# Table of defect formation energy and maximum shift of a host atom for lithium interstitials

This table covers 7 lithium interstitials. Its columns hold the defect formation energy and maximum shift of a host atom, which we obtain from SevenNet-l3i5 calculations in SevenNet.

```
crystal   crystal structure                             defect  defect formation energy (eV)  max. shift of a host atom (Å)
Si4Ge5Sn                R3m  Li interstitial, cell of 31 atoms                          -0.1                            0.1
SiO2                   C2/c  Li interstitial, cell of 25 atoms                           1.7                            0.2
BaPbO3                 Imma  Li interstitial, cell of 31 atoms                          -1.5                            0.3
TiZnO3                  R-3  Li interstitial, cell of 41 atoms                          -0.7                            0.3
SiGe                     Pm  Li interstitial, cell of 33 atoms                          -0.2                            0.1
KMgF3      cubic perovskite  Li interstitial, cell of 41 atoms                           0.5                            0.4
LaYH6O6                 P-6  Li interstitial, cell of 29 atoms                           0.0                            1.2
```

We see no clear link between the defect formation energy and the maximum shift of a host atom here. Splitting the table, we find a mean maximum shift of a host atom of 0.1 Å among the 3 crystals that contain silicon and 0.6 Å among the remaining ones.

We treat the defects as neutral and take the pure elements as the source and sink of exchanged atoms.